For 12 gold-doped crystals, we calculated the distance to the site's neighbours and change in volume per atom with r2SCAN as implemented in the unnamed code.

| crystal | crystal structure | defect | mean distance to neighbours (Å) | change in volume (%) |
|---|---|---|---|---|
| Hf3N4 | I-43d | Au-doped, cell of 28 atoms | 2.4294 | 1.66 |
| Mg2CdSeS2 | Cmc2_1 | Au-doped, cell of 36 atoms | 2.5753 | 0.01 |
| GaAs | wurtzite | Au-doped, cell of 36 atoms | 2.5011 | 0.33 |
| CuPd | CsCl type | Au-doped, cell of 32 atoms | 2.6092 | 0.51 |
| GeNi2O4 | spinel | Au-doped, cell of 28 atoms | 2.2638 | 3.70 |
| Ga5Ni | I4/mcm | Au-doped, cell of 24 atoms | 2.7087 | 3.88 |
| MoP | WC type | Au-doped, cell of 36 atoms | 2.5519 | 1.27 |
| SrCd2AsP | P4mm | Au-doped, cell of 30 atoms | 3.0775 | -0.72 |
| CdS | wurtzite | Au-doped, cell of 36 atoms | 2.4902 | -0.62 |
| CdCuAgSiS4 | I-4 | Au-doped, cell of 32 atoms | 2.5076 | -0.71 |
| Cu2ZnSnS4 | I-42m | Au-doped, cell of 40 atoms | 2.5880 | 1.36 |
| CdSe | zinc blende | Au-doped, cell of 32 atoms | 2.5914 | -0.73 |

The change in volume per atom does not follow the distance to the site's neighbours in any clear way here. A mean change in volume per atom of -0.55 % is found for the 5 crystals that contain cadmium, while the other crystals average 1.82 %.